## Table of minimum optical phonon frequency and maximum zone-centre phonon frequency without LO shift for crystals of space group I4/mmm that contain nitrogen

Calculations with MACE-MPA-0 in MACE 0.3.16 were carried out for 10 crystals of space group I4/mmm that contain nitrogen, and the resulting minimum optical phonon frequency and maximum zone-centre phonon frequency without LO shift are collected in the table. Unlike the other columns, the mean atomic mass is taken from the formula rather than from the calculations.

```
crystal     mean atomic mass (u)  min. optical phonon at Γ (cm⁻¹)  max. phonon at Γ, no LO shift (cm⁻¹)
HfNb4N5                       62                             63.1                                   557
HfMo3N4                       65                           −158.4                                   444
Cu2CN2                        33                            −59.3                                  2000
Zr4NbN5                       53                             80.1                                   481
LaN2                          56                            163.7                                  1201
ZrRu2N3                       56                           −281.5                                   526
Zr2Hf3N5                      79                             73.8                                   453
Ti2N2O                        28                            198.2                                   698
Ti5C2N3                       31                            153.2                                   645
Sc2Al2As3N                    48                            −77.8                                   613
```

Where a crystal has a higher mean atomic mass than another, its maximum zone-centre phonon frequency without LO shift is in most cases lower. Exceptions exist, such as LaN2 compared with Sc2Al2As3N. The mean atomic mass of LaN2 (56 u) is higher than that of Sc2Al2As3N (48 u), but its maximum zone-centre phonon frequency without LO shift (1201 cm⁻¹) is higher than 613 cm⁻¹.

Any phonon frequency shown with a minus sign is imaginary. Its presence means that the structure cannot be regarded as stable in this form.